This memo covers 7 crystals that contain tin. For each one the table gives the Poisson's ratio, shear modulus, Debye temperature and density, calculated with r2SCAN in VASP.

```
crystal,structure,Poisson's ratio,shear modulus (GPa),elastic Debye temperature (K),density (g/cm³)
Si3SnO8,Pmmm,0.2486,168,911,5.139
Si7Sn,P-43m,0.2193,60,527,3.017
Ca6SiSnN2,Fm-3m,0.2289,40,421,3.031
TiSnO3,P4mm,0.2832,39,378,5.391
SnO,rock salt,0.3910,25,253,6.914
CeSn3,Cu3Au type,0.2829,34,233,7.971
K2SnCl6,Fm-3m,0.2785,9,196,2.722
```

I find the highest density for CeSn3, 7.971 g/cm³, and the lowest density for K2SnCl6, 2.722 g/cm³. Poisson's ratio and density broadly move together. Most crystals with a higher Poisson's ratio also have a higher density. One exception is K2SnCl6: its Poisson's ratio is higher than that of Ca6SiSnN2 (0.2785 against 0.2289), yet its density is lower (2.722 g/cm³ against 3.031 g/cm³). A close match in Poisson's ratio does not mean a close match in density. TiSnO3 (0.2832) and CeSn3 (0.2829) show this, with densities of 5.391 g/cm³ and 7.971 g/cm³. Taking only the 3 crystals that contain silicon, I get a mean density of 3.729 g/cm³, compared with 5.750 g/cm³ for all other entries.